Computed degree of spin polarisation near the Fermi level, density of states near the Fermi level and net spin moment per atom of crystals that contain zinc

For 10 crystals that contain zinc, degree of spin polarisation near the Fermi level, density of states near the Fermi level and net spin moment per atom were computed with LAK, using VASP, and are collected below. Structures were relaxed beforehand with PBEsol. For reference, the mean atomic mass is read off the formula rather than calculated.

| crystal | structure | degree of spin polarisation (%) | DOS within 0.2 eV of the Fermi level (states/eV per atom) | net moment per atom (μB) | mean atomic mass (u) |
|---|---|---|---|---|---|
| ErZnPb | half-Heusler | 72.17 | 1.6 | 0.91 | 146.61 |
| ZnFe3C | Pm-3m | 59.35 | 0.7 | 1.41 | 48.99 |
| Mn3Zn4Au | Cmmm | 37.60 | 0.5 | 1.33 | 77.91 |
| Mn3Zn4Fe | P4/mmm | 40.83 | 0.5 | 1.58 | 60.27 |
| ZnCo3C | Pm-3m | 53.06 | 0.5 | 0.95 | 50.84 |
| Mn3Zn2Au | P-3m1 | 24.16 | 0.4 | 1.95 | 82.09 |
| ZnCuO2 | P-4m2 | 98.11 | 0.4 | 0.25 | 40.23 |
| VZn4N4 | P-43m | 100.00 | 0.2 | 0.11 | 40.94 |
| EuZn2SbP | P3m1 | 92.37 | 0.2 | 1.40 | 87.09 |
| EuZn2BiP | P3m1 | 74.34 | 0.1 | 1.40 | 104.53 |

Sorting by net spin moment per atom roughly reverses the order by degree of spin polarisation near the Fermi level, with a larger net spin moment per atom usually meaning a lower degree of spin polarisation near the Fermi level. Compared with Mn3Zn4Au, ZnFe3C has a larger net spin moment per atom, 1.41 μB against 1.33 μB, and nevertheless a higher degree of spin polarisation near the Fermi level, 59.35 % against 37.60 %. Looking down the net spin moment per atom column, the values run from 0.11 μB for VZn4N4 to 1.95 μB for Mn3Zn2Au. Similar net spin moment per atom does not mean similar degree of spin polarisation near the Fermi level here. ZnFe3C (1.41 μB) and EuZn2SbP (1.40 μB) reach 59.35 % and 92.37 % respectively. Among the 3 crystals that contain manganese, the mean net spin moment per atom comes to 1.62 μB, while the others have a mean of 0.92 μB.